The following table holds calculated distance to the site's neighbours and maximum gap near the Fermi level for 15 antimony-doped crystals. The calculations used PBEsol and were run in the unnamed plane-wave code.

```json
[
  {"crystal": "AlN", "crystal structure": "zinc blende", "defect": "Sb-doped, cell of 54 atoms", "mean distance to neighbours (Å)": 2.16, "max. gap near the Fermi level (eV)": 2.478},
  {"crystal": "MgCN2", "crystal structure": "P6_3/mmc", "defect": "Sb-doped, cell of 72 atoms", "mean distance to neighbours (Å)": 2.46, "max. gap near the Fermi level (eV)": 2.332},
  {"crystal": "ZnCd3HgTe5", "crystal structure": "Cm", "defect": "Sb-doped, cell of 30 atoms", "mean distance to neighbours (Å)": 3.00, "max. gap near the Fermi level (eV)": 0.649},
  {"crystal": "Si2GeO6", "crystal structure": "C2", "defect": "Sb-doped, cell of 36 atoms", "mean distance to neighbours (Å)": 1.97, "max. gap near the Fermi level (eV)": 2.360},
  {"crystal": "ZrO2", "crystal structure": "Pca2_1", "defect": "Sb-doped, cell of 48 atoms", "mean distance to neighbours (Å)": 2.21, "max. gap near the Fermi level (eV)": 1.798},
  {"crystal": "LiGe2N3", "crystal structure": "Cmc2_1", "defect": "Sb-doped, cell of 36 atoms", "mean distance to neighbours (Å)": 2.09, "max. gap near the Fermi level (eV)": 1.928},
  {"crystal": "Si9Ge5", "crystal structure": "R3m", "defect": "Sb-doped, cell of 42 atoms", "mean distance to neighbours (Å)": 2.59, "max. gap near the Fermi level (eV)": 0.429},
  {"crystal": "InP", "crystal structure": "wurtzite", "defect": "Sb-doped, cell of 36 atoms", "mean distance to neighbours (Å)": 2.74, "max. gap near the Fermi level (eV)": 0.483},
  {"crystal": "Si5SnC6", "crystal structure": "Cm", "defect": "Sb-doped, cell of 48 atoms", "mean distance to neighbours (Å)": 2.06, "max. gap near the Fermi level (eV)": 0.902},
  {"crystal": "CdSe", "crystal structure": "wurtzite", "defect": "Sb-doped, cell of 36 atoms", "mean distance to neighbours (Å)": 2.83, "max. gap near the Fermi level (eV)": 0.559},
  {"crystal": "Nb2O5", "crystal structure": "C2/c", "defect": "Sb-doped, cell of 42 atoms", "mean distance to neighbours (Å)": 2.00, "max. gap near the Fermi level (eV)": 2.647},
  {"crystal": "ZnCdHgTe3", "crystal structure": "P1", "defect": "Sb-doped, cell of 36 atoms", "mean distance to neighbours (Å)": 2.65, "max. gap near the Fermi level (eV)": 0.256},
  {"crystal": "Sn2SeS3", "crystal structure": "–", "defect": "Sb-doped, sheet, cell of 36 atoms", "mean distance to neighbours (Å)": 2.64, "max. gap near the Fermi level (eV)": 0.474},
  {"crystal": "SiGe3O8", "crystal structure": "C2/m", "defect": "Sb-doped, cell of 48 atoms", "mean distance to neighbours (Å)": 2.00, "max. gap near the Fermi level (eV)": 1.565},
  {"crystal": "MoTe2", "crystal structure": "–", "defect": "Sb-doped, sheet, cell of 36 atoms", "mean distance to neighbours (Å)": 2.77, "max. gap near the Fermi level (eV)": 1.083}
]
```

The largest distance to the site's neighbours in the table belongs to Sb-doped ZnCd3HgTe5, the smallest distance to the site's neighbours to Sb-doped Si2GeO6. A larger distance to the site's neighbours is, for the most part, accompanied by a smaller maximum gap near the Fermi level. Compare Sb-doped MgCN2 and Sb-doped Si5SnC6: the first has the larger distance to the site's neighbours, 2.46 Å against 2.06 Å, but its maximum gap near the Fermi level is larger, 2.332 eV against 0.902 eV. Likewise, Sb-doped ZnCd3HgTe5 has the larger distance to the site's neighbours when compared with Sb-doped Si9Ge5 (3.00 Å against 2.59 Å), but the maximum gap near the Fermi level of Sb-doped ZnCd3HgTe5, 0.649 eV, is larger than that of Sb-doped Si9Ge5, 0.429 eV. Similar distances to the site's neighbours, 2.09 Å and 2.06 Å, go with clearly different maximum gaps near the Fermi level in Sb-doped LiGe2N3 and Sb-doped Si5SnC6: 1.928 eV and 0.902 eV. Averaged over the 3 crystals that contain cadmium, the distance to the site's neighbours is 2.83 Å. Over the remaining crystals it is 2.31 Å.